Consider the following 8 point defects in crystals that contain germanium. Their gap between filled and empty levels and defect formation energy were calculated using GPAW 26.7.0 at the r2SCAN level, and the results are given in the table.

```
crystal     crystal structure                                             defect  gap between filled and empty levels (eV)  defect formation energy (eV)
Si2Ge3SnN8                 Pm          N vacancy (site 8 of 8), cell of 27 atoms                                     0.000                          4.50
SiGe4                    C2/m         Ge vacancy (site 4 of 4), cell of 29 atoms                                     0.000                          3.08
SiGe2                    C2/m        Si vacancy (next to 4 Ge), cell of 23 atoms                                     0.000                          2.59
SiGe                     C2/m         Ge vacancy (site 2 of 3), cell of 35 atoms                                     0.000                          3.61
Si5Ge4Sn                 Imm2                Si-on-Sn antisite, cell of 50 atoms                                     0.362                         -0.39
Si5GeSn2                 Cmm2                Si-on-Sn antisite, cell of 32 atoms                                     0.424                         -0.28
Ge4Te3Se                   Pm  Se-on-Te antisite (site 1 of 2), cell of 32 atoms                                     0.550                         -0.24
Si4Ge                    Imma                Si-on-Ge antisite, cell of 30 atoms                                     0.678                         -0.07
```

Crystals with a higher defect formation energy tend, on the whole, to have a smaller gap between filled and empty levels. Compare the Si-on-Ge antisite in Si4Ge with the Si-on-Sn antisite in Si5Ge4Sn: the Si-on-Ge antisite in Si4Ge has the higher defect formation energy, -0.07 eV as against -0.39 eV, and yet its gap between filled and empty levels (0.678 eV) is larger than that of the Si-on-Sn antisite in Si5Ge4Sn (0.362 eV).

The defects considered carry no charge, and the energies assume that atoms are exchanged with the pure elements.